# Computed volume per atom and Young's modulus of crystals of space group R-3m

For 9 crystals of space group R-3m, the following table gives the volume per atom and Young's modulus. These values come from calculations with MACE-MPA-0+D3(BJ), carried out in MACE 0.3.16. While the other values are calculated, the mean atomic mass simply follows from the chemical formula of each crystal.

```
crystal      volume per atom (Å³)  Young's modulus (GPa)  mean atomic mass (u)
HfSi5N8                      9.12                  518.0                  30.8
Y3Sc4N7                     12.63                  358.6                  38.9
Hf5SiN8                     12.15                  236.9                  73.8
Si4BiSb3O14                 10.74                  226.1                  41.4
Ga3InCd2O8                  12.23                  132.5                  48.3
LiInS2                      18.10                  104.2                  46.5
InS                         27.10                   58.5                  73.4
Bi2S3                       25.83                   43.5                 102.8
Bi3SbSe6                    27.79                   41.9                 122.3
```

If we order the crystals by volume per atom, we see that those with a larger volume per atom mostly have a lower Young's modulus, though not in every case. Y3Sc4N7 and Si4BiSb3O14 run against this tendency. Y3Sc4N7 has the larger volume per atom (12.63 Å³ against 10.74 Å³), while its Young's modulus of 358.6 GPa is higher than the 226.1 GPa of Si4BiSb3O14. The two ends of the table in Young's modulus are HfSi5N8, with 518.0 GPa, and Bi3SbSe6, with 41.9 GPa, the former having the highest Young's modulus and the latter the lowest Young's modulus.